**Calculated lattice parameter c and band gap for crystals of space group Cc**

We calculated the lattice parameter c and band gap of 9 crystals of space group Cc with LDA, using the unnamed plane-wave code. The table collects the results.

```
crystal  c (Å)  band gap (eV)
AlGa2P3   6.62          1.422
Ga2InP3   6.76          1.332
Ga2BP3    6.15          0.949
BaSeS     9.03          0.877
SrSeS     8.42          0.754
CaSeS     7.95          0.684
PdAsP     5.98          0.465
Ga2BSb3   6.98          0.366
Cu2SnS3   6.55          0.000
```

The lattice parameter c ranges from 5.98 Å for PdAsP up to 9.03 Å for BaSeS. Between the band gap and the lattice parameter c there is no clear pattern here. Averaged over the 3 crystals that contain selenium, the lattice parameter c is 8.47 Å. Over the remaining ones it is 6.51 Å. In CaSeS 7.95 Å, SrSeS 8.42 Å, BaSeS 9.03 Å, one element moves down its group and the lattice parameter c increases step by step.

LDA usually gives band gaps smaller than the measured values.